## Table of density of states near the Fermi level and net spin moment per atom: crystals that contain platinum

Calculated values of density of states near the Fermi level and net spin moment per atom are given below for 11 crystals that contain platinum. All calculations used LDA (VWN) and were run in FLEUR MaX-R8.1. All structures were first relaxed at the PBEsol level.

```json
[
  {"crystal": "Fe2PdPt", "structure": "Cmmm", "DOS within 0.2 eV of the Fermi level (states/eV per atom)": 0.68, "net moment per atom (μB)": 1.587},
  {"crystal": "Fe2Pd5Pt", "structure": "P4/mmm", "DOS within 0.2 eV of the Fermi level (states/eV per atom)": 1.08, "net moment per atom (μB)": 1.055},
  {"crystal": "HfCo2Pt2", "structure": "I4/mmm", "DOS within 0.2 eV of the Fermi level (states/eV per atom)": 0.93, "net moment per atom (μB)": 0.605},
  {"crystal": "FeCoNiPt", "structure": "Pmmm", "DOS within 0.2 eV of the Fermi level (states/eV per atom)": 0.79, "net moment per atom (μB)": 1.355},
  {"crystal": "CoNiPt2", "structure": "Cm", "DOS within 0.2 eV of the Fermi level (states/eV per atom)": 1.24, "net moment per atom (μB)": 0.774},
  {"crystal": "Mn3Pt", "structure": "Cu3Au type", "DOS within 0.2 eV of the Fermi level (states/eV per atom)": 1.42, "net moment per atom (μB)": 0.300},
  {"crystal": "CoPt3", "structure": "Cu3Au type", "DOS within 0.2 eV of the Fermi level (states/eV per atom)": 1.38, "net moment per atom (μB)": 0.682},
  {"crystal": "NiPt2Ru", "structure": "Heusler", "DOS within 0.2 eV of the Fermi level (states/eV per atom)": 1.42, "net moment per atom (μB)": 0.400},
  {"crystal": "FePt", "structure": "R-3m", "DOS within 0.2 eV of the Fermi level (states/eV per atom)": 0.80, "net moment per atom (μB)": 1.556},
  {"crystal": "Mn2NiPt", "structure": "Pmmm", "DOS within 0.2 eV of the Fermi level (states/eV per atom)": 0.74, "net moment per atom (μB)": 2.116},
  {"crystal": "Mn3Au2PtSb3", "structure": "P3m1", "DOS within 0.2 eV of the Fermi level (states/eV per atom)": 0.37, "net moment per atom (μB)": 1.507}
]
```

Broadly, net spin moment per atom and density of states near the Fermi level move in opposite directions: where the net spin moment per atom is larger, the density of states near the Fermi level is usually lower. This does not hold for every pair. CoNiPt2 has the larger net spin moment per atom (0.774 μB against 0.605 μB for HfCo2Pt2), yet its density of states near the Fermi level is higher: 1.24 states/eV per atom against 0.93 states/eV per atom.